Summary of volume per atom and density for crystals of two elements

Using the chgnet package with CHGNet 0.3.0+D3(BJ), we calculated the volume per atom and density of 10 crystals of two elements. The table summarizes the values. The mean atomic mass is taken from the formula of each crystal and was not calculated.

```
crystal    structure  volume per atom (Å³)  mean atomic mass (u)  density (g/cm³)
GdO      zinc blende                18.518                 86.62            7.768
GeF4            C2/c                15.272                 29.72            3.232
AsF5            I4/m                13.959                 28.32            3.369
Si3N4         P6_3/m                10.429                 20.04            3.191
SnO2            Pbcn                12.156                 50.24            6.862
Bi2Se3          Pnma                26.231                130.97            8.291
In2O3           Pbcn                12.569                 55.53            7.336
YF3        ReO3 type                21.125                 36.48            2.867
Ta2O5           Pmmn                14.006                 63.13            7.484
Al2Se3          C2/m                21.857                 58.18            4.420
```

The density and the mean atomic mass mostly move in the same direction. A crystal with a higher density usually also has a higher mean atomic mass. Comparing AsF5 with YF3 shows an exception. The density of AsF5 is higher (3.369 g/cm³ against 2.867 g/cm³), while its mean atomic mass is lower (28.32 u against 36.48 u). YF3 is less dense than AsF5 even though its atoms are heavier. The reason is that they take up more room, with a volume per atom of 21.125 Å³ against 13.959 Å³. Since density is mean atomic mass divided by volume per atom, the extra volume more than offsets the extra mass. The density ranges from 2.867 g/cm³ for YF3 to 8.291 g/cm³ for Bi2Se3.